This table collects the maximum shift of a host atom and outward shift of the neighbours of 6 point defects in crystals that contain tungsten. Each value was calculated in UPET with PET-OMat-S+D3(BJ).

| crystal | crystal structure | defect | max. shift of a host atom (Å) | mean outward shift of neighbours (Å) |
|---|---|---|---|---|
| W4Se7S | P3m1 | S-on-W antisite (site 4 of 4), cell of 36 atoms | 0.092 | 0.06 |
| WSe2 | P6_3/mmc | W vacancy, cell of 23 atoms | 0.054 | −0.04 |
| W2MoSe2S4 | Cm | Se vacancy (next to 1 Mo and 2 W), cell of 26 atoms | 0.096 | −0.01 |
| WS2 | P6_3/mmc | S vacancy, cell of 23 atoms | 0.037 | −0.03 |
| W3SeS5 | – | S vacancy (site 5 of 5), sheet, cell of 26 atoms | 0.068 | −0.01 |
| W2Mo2Se7S | P3m1 | S-on-W antisite (next to 3 S and 3 Se), cell of 36 atoms | 0.101 | 0.06 |

The table shows a tendency for the outward shift of the neighbours to be larger in crystals whose maximum shift of a host atom is larger. One counterexample is the W vacancy in WSe2, whose maximum shift of a host atom of 0.054 Å is larger than that of the S vacancy in WS2 (0.037 Å). Its outward shift of the neighbours of −0.04 Å is nevertheless smaller than the −0.03 Å found for the S vacancy in WS2.